For 7 crystals of space group P31c, we calculated the mean nearest-neighbour distance and formation energy with SevenNet-l3i5, running SevenNet 0.13.0. Here is what came out. The mean atomic mass is given by the formula of each crystal and is not an output of the calculations.

```
crystal        mean nearest-neighbour distance (Å)  mean atomic mass (u)  formation energy (eV/atom)
Si3N4                                       1.7395                  20.0                      −1.135
Na2LiGa3Se3S3                               2.6149                  49.6                      −0.771
Ge3N4                                       1.8494                  39.1                      −0.091
Ge3As4                                      2.4782                  73.9                       0.085
Ge3P4                                       2.3507                  48.8                       0.124
Ge3Sb4                                      2.7011                 100.7                       0.178
Sn3N4                                       2.0534                  58.9                       0.266
```

The mean nearest-neighbour distance is largest for Ge3Sb4 and smallest for Si3N4, with values of 2.7011 Å and 1.7395 Å. Where the mean nearest-neighbour distance is larger, the mean atomic mass is usually higher too. The trend does not hold for Na2LiGa3Se3S3 compared with Ge3As4. With 2.6149 Å against 2.4782 Å, Na2LiGa3Se3S3 has the larger mean nearest-neighbour distance, but its mean atomic mass of 49.6 u is lower than that of Ge3As4, which is 73.9 u.